**Table of lattice parameter c, band gap and minimum optical phonon frequency for crystals of space group R-3**

Listed below are 6 crystals of space group R-3 with their lattice parameter c, band gap and minimum optical phonon frequency, all calculated in the unnamed code with PBE+D3(BJ).

| crystal | c (Å) | band gap (eV) | min. optical phonon at Γ (cm⁻¹) |
|---|---|---|---|
| Al2O3 | 13.44 | 5.875 | 271.54 |
| AlBiO3 | 19.04 | 2.903 | 106.23 |
| CaAsTe3 | 21.23 | 0.808 | 23.53 |
| TiBiO3 | 16.08 | 0.780 | 83.33 |
| RuBiO3 | 18.32 | 0.000 | -100.61 |
| SbI3 | 20.48 | 2.006 | 36.06 |

- As a rule, the minimum optical phonon frequency is higher where the band gap is larger, with some exceptions.
- Compared with TiBiO3, CaAsTe3 has the larger band gap (0.808 eV against 0.780 eV) and still the lower minimum optical phonon frequency (23.53 cm⁻¹ against 83.33 cm⁻¹).
- The minimum optical phonon frequency ranges from -100.61 cm⁻¹ for RuBiO3 to 271.54 cm⁻¹ for Al2O3.

Negative entries in the phonon table stand for imaginary frequencies. An imaginary frequency indicates that the structure, as given, is not stable.